The table lists the mean nearest-neighbour distance and minimum direct gap of 12 crystals that contain sodium, calculated with PBE+D3(BJ) in VASP.

\begin{tabular}{lrrr}
\hline
crystal & structure & mean nearest-neighbour distance (Å) & minimum direct gap (eV) \\
\hline
NaMgF3 & cubic perovskite & 2.12 & 6.5 \\
Na2SO4 & Fddd & 1.73 & 5.2 \\
NaBH8O7 & P-1 & 1.15 & 4.0 \\
NaHO & P2\_1/m & 1.42 & 3.4 \\
NaHS & P2\_1/m & 1.76 & 3.4 \\
NaHS & R3m & 1.75 & 3.4 \\
NaH2N & P4\_2/ncm & 1.39 & 2.6 \\
NaAlBr4 & Cmmm & 2.55 & 2.2 \\
NaCuO & I4/mmm & 2.00 & 1.5 \\
Rb2Na2Br2O & I4/mmm & 2.52 & 1.0 \\
NaBiS2 & I4\_1/amd & 2.81 & 0.9 \\
NaMgP & P6\_3mc & 2.62 & 0.9 \\
\hline
\end{tabular}

In general, the mean nearest-neighbour distance decreases as the minimum direct gap increases, though not in every case. The trend does not always hold. NaMgF3 has a larger minimum direct gap than NaH2N (6.5 eV against 2.6 eV), yet its mean nearest-neighbour distance is larger: 2.12 Å compared with 1.39 Å.